LDA calculations in CP2K give the mean nearest-neighbour distance, surface energy and minimum direct gap of the 10 films that contain gallium listed here.

\begin{tabular}{lrrrrr}
\hline
crystal & crystal structure & film & mean nearest-neighbour distance (Å) & surface energy (J/m²) & minimum direct gap (eV) \\
\hline
GaSb(110) & zinc blende & 8.6 Å & 2.6117 & 0.645 & 1.03 \\
AlGa4Sb5(100) & Imm2 & 4.3 Å & 2.5778 & 0.564 & 1.22 \\
GaInSb2(11-20) & P3m1 & 4.5 Å & 2.6227 & 0.441 & 1.24 \\
Ga2SbP(11-20) & P3m1 & 8.1 Å & 2.3858 & 0.542 & 1.31 \\
GaP(110) & zinc blende & 9.6 Å & 2.3209 & 1.019 & 1.59 \\
GaN(110) & zinc blende & 11.3 Å & 1.9040 & 2.150 & 1.62 \\
GaAlN2(11-20) & P3m1 & 4.8 Å & 1.8252 & 2.395 & 1.63 \\
AlGaCu2O4(10-10) & P-3m1 & 5.0 Å & 1.8381 & 1.037 & 1.71 \\
AlGaB2N4(11-20) & P3m1 & 7.2 Å & 1.5882 & 1.146 & 2.17 \\
Ga2O3(100) & C2/m & 12.1 Å & 1.8587 & 0.770 & 2.21 \\
\hline
\end{tabular}

Mean nearest-neighbour distance and minimum direct gap tend to move in opposite directions, a larger mean nearest-neighbour distance mostly paired with a smaller minimum direct gap. Ga2O3(100) and GaAlN2(11-20) run against this: Ga2O3(100) has the larger mean nearest-neighbour distance (1.8587 Å against 1.8252 Å), yet its minimum direct gap is larger (2.21 eV against 1.63 eV). The 4 crystals that contain antimony have a mean minimum direct gap of 1.20 eV, the others one of 1.82 eV.